# Computed density of states near the Fermi level and Fermi velocity for crystals of two elements

For 12 crystals of two elements, the density of states near the Fermi level and Fermi velocity given in the table were obtained from LDA (VWN) calculations performed with FLEUR. Prior to these calculations, all structures were relaxed with r2SCAN+D3(BJ). The mean atomic mass given in the table follows from the composition alone and does not depend on the calculations.

| crystal | structure | DOS within 0.2 eV of the Fermi level (states/eV per atom) | mean Fermi velocity (×10⁵ m/s) | mean atomic mass (u) |
|---|---|---|---|---|
| CoO2 | CdI2 type | 0.928 | 1.6 | 30.3 |
| CuO2 | R-3m | 0.908 | 2.2 | 31.8 |
| VS2 | CdI2 type | 0.730 | 3.1 | 38.4 |
| YCl | R-3m | 1.760 | 0.9 | 62.2 |
| TiSe2 | CdI2 type | 0.345 | 3.6 | 68.6 |
| TiSe2 | R-3m | 0.316 | 3.7 | 68.6 |
| Mo2N | R-3m | 0.572 | 4.1 | 68.6 |
| CuTe | Pmmn | 0.398 | 6.6 | 95.6 |
| Ba2N | R-3m | 0.666 | 2.7 | 96.2 |
| IrTe2 | CdI2 type | 0.590 | 5.7 | 149.1 |
| BiI | zinc blende | 1.177 | 3.6 | 167.9 |
| BiI | CsCl type | 0.853 | 7.5 | 167.9 |

- The Fermi velocity and the mean atomic mass tend to increase together, so that crystals whose Fermi velocity is higher mostly show a higher mean atomic mass.
- Not all pairs follow the trend. For CuTe, the Fermi velocity is higher than for BiI (zinc blende) (6.6 ×10⁵ m/s against 3.6 ×10⁵ m/s), while the mean atomic mass of CuTe (95.6 u) is lower than that of BiI (zinc blende) (167.9 u).
- Among the crystals in the table, BiI (CsCl type) has the highest Fermi velocity (7.5 ×10⁵ m/s), whereas YCl has the lowest (0.9 ×10⁵ m/s).